Below are the mean nearest-neighbour distance and surface energy of 9 films with (100) faces, each calculated with EAM using LAMMPS 22 Jul 2025.

<table>
<tr><th>crystal</th><th>crystal structure</th><th>film</th><th>mean nearest-neighbour distance (Å)</th><th>surface energy (J/m²)</th></tr>
<tr><td>Al5Ag(100)</td><td>C2/m</td><td>7.1 Å</td><td>2.814</td><td>0.976</td></tr>
<tr><td>TiAl2(100)</td><td>Cmmm</td><td>3.9 Å</td><td>2.796</td><td>1.169</td></tr>
<tr><td>AgAu3(100)</td><td>I4/mmm</td><td>4.1 Å</td><td>2.738</td><td>1.022</td></tr>
<tr><td>MgPd2Pt5(100)</td><td>I4/mmm</td><td>9.7 Å</td><td>2.689</td><td>1.765</td></tr>
<tr><td>TiCu2Mo(100)</td><td>Pmn2_1</td><td>6.6 Å</td><td>2.605</td><td>1.408</td></tr>
<tr><td>CuAu2Pt3(100)</td><td>C2/m</td><td>4.3 Å</td><td>2.589</td><td>1.915</td></tr>
<tr><td>Co4NiPt2(100)</td><td>C2/m</td><td>8.5 Å</td><td>2.497</td><td>2.433</td></tr>
<tr><td>Fe2Ni3(100)</td><td>C2/m</td><td>10.8 Å</td><td>2.424</td><td>1.716</td></tr>
<tr><td>Fe3Ni2(100)</td><td>C2/m</td><td>5.8 Å</td><td>2.389</td><td>1.942</td></tr>
</table>

For surface energy, the range runs from 0.976 J/m² for Al5Ag(100) up to 2.433 J/m² for Co4NiPt2(100). As a rule, the mean nearest-neighbour distance is smaller where the surface energy is higher, with some exceptions. Compare CuAu2Pt3(100) with Fe2Ni3(100): CuAu2Pt3(100) has the higher surface energy (1.915 J/m² versus 1.716 J/m²), but a mean nearest-neighbour distance (2.589 Å) that is larger than that of Fe2Ni3(100) (2.424 Å). Mean surface energy: 2.038 J/m² for the 3 crystals that contain platinum, 1.372 J/m² for all others.